# Electron affinity, band gap and ionisation energy in films that contain magnesium

This table covers 10 films that contain magnesium. Its columns hold the electron affinity, band gap and ionisation energy, which we obtain from LDA calculations in GPAW. The structures come from an earlier relaxation with PBEsol.

| crystal | crystal structure | film | electron affinity (eV) | band gap (eV) | ionisation energy (eV) |
|---|---|---|---|---|---|
| Na2Mg2SbAs(110) | Pmma | 9.0 Å | 3.5 | 0.79 | 4.252 |
| MgGeN2(11-20) | P3m1 | 9.6 Å | 4.3 | 0.84 | 5.120 |
| MgZnCdO3(100) | Imm2 | 5.0 Å | 4.7 | 1.10 | 5.768 |
| MgSnO2(010) | P2_1/m | 7.0 Å | 3.2 | 1.70 | 4.908 |
| MgCdTeS(11-20) | P3m1 | 8.6 Å | 4.3 | 1.77 | 6.025 |
| MgCdTe2(110) | I-42d | 6.9 Å | 3.8 | 1.90 | 5.693 |
| MgZn3Se2S2(11-20) | P3m1 | 9.8 Å | 3.9 | 2.13 | 6.041 |
| MgCdS2(11-20) | P3m1 | 6.1 Å | 4.0 | 2.47 | 6.490 |
| MgTaNbO6(101) | P-42_1m | 8.4 Å | 5.2 | 2.80 | 8.032 |
| MgBeO2(11-20) | P3m1 | 4.5 Å | 2.5 | 3.23 | 5.775 |

The band gap is largest for MgBeO2(11-20) and smallest for Na2Mg2SbAs(110): 3.23 eV against 0.79 eV. On the whole, the crystals with the larger band gap also have the higher ionisation energy. Compare MgBeO2(11-20) and MgZn3Se2S2(11-20). The band gap of MgBeO2(11-20) is larger, 3.23 eV against 2.13 eV, but its ionisation energy is lower: 5.775 eV against 6.041 eV.